For 7 crystals of space group P2/m that contain tellurium, the lattice parameter a and formation energy given here were computed with PBE, using GPAW. The mean atomic mass in the table is not a calculated result but follows directly from the chemical formula.

| crystal | a (Å) | formation energy (eV/atom) | mean atomic mass (u) |
|---|---|---|---|
| ZrCrAgTe4 | 6.89 | −0.415 | 109 |
| ZnHgPb6Te8 | 8.03 | −0.315 | 158 |
| Zr2TiSnTe8 | 6.81 | −0.619 | 114 |
| GeBiSbTe4 | 7.51 | 0.005 | 131 |
| Cd4TeSe2S | 7.42 | −0.420 | 96 |
| RuMoTe2Se2 | 5.55 | −0.228 | 102 |
| NaCrTeS4 | 6.41 | −0.515 | 47 |

The lattice parameter a ranges from 5.55 Å for RuMoTe2Se2 to 8.03 Å for ZnHgPb6Te8. Sorting the table by mean atomic mass shows the lattice parameter a changing in the same direction in most cases, if not in all. Not every pair follows it, however. For Zr2TiSnTe8 the mean atomic mass is 114 u and for Cd4TeSe2S it is 96 u, so Zr2TiSnTe8 has the higher mean atomic mass, but its lattice parameter a of 6.81 Å is smaller than the 7.42 Å found for Cd4TeSe2S.